Summary of defect formation energy and density of states near the Fermi level for silver vacancies

Listed are 7 silver vacancies with their defect formation energy and density of states near the Fermi level, as calculated by PBE in Quantum ESPRESSO 7.5.

```
crystal,crystal structure,defect,defect formation energy (eV),DOS within 0.4 eV of the Fermi level (states/eV per atom)
Ti2Ag,I4/mmm,"Ag vacancy, cell of 26 atoms",1.38,0.812
AgPb,CsCl type,"Ag vacancy, cell of 31 atoms",0.04,0.400
SrAg2,Imma,"Ag vacancy, cell of 23 atoms",0.74,0.406
Ag5Pb2O6,P-31m,"Ag vacancy (6-fold site), cell of 25 atoms",0.45,0.096
CaAg,Cmcm,"Ag vacancy, cell of 23 atoms",0.14,0.586
Mg2CuAgSb2,R3m,"Ag vacancy, cell of 23 atoms",0.06,0.187
AgW3,P2/m,"Ag vacancy, cell of 23 atoms",0.90,0.693
```

For the Ag vacancy in Ti2Ag, a defect formation energy of 1.38 eV is obtained, the highest in the table. The lowest, 0.04 eV, is obtained for the Ag vacancy in AgPb. Crystals with a higher density of states near the Fermi level tend to have a higher defect formation energy as well, though not without exceptions. An exception is seen for the Ag vacancy in AgPb and the Ag vacancy in Ag5Pb2O6: the Ag vacancy in AgPb has the higher density of states near the Fermi level of the two (0.400 states/eV per atom against 0.096 states/eV per atom), yet its defect formation energy is lower (0.04 eV against 0.45 eV). Nearly equal values of the density of states near the Fermi level are found for the Ag vacancy in AgPb and the Ag vacancy in SrAg2 (0.400 states/eV per atom, 0.406 states/eV per atom), but the defect formation energy is clearly different (0.04 eV against 0.74 eV). Defect energies are given for neutral defects, with atoms exchanged with the pure elements.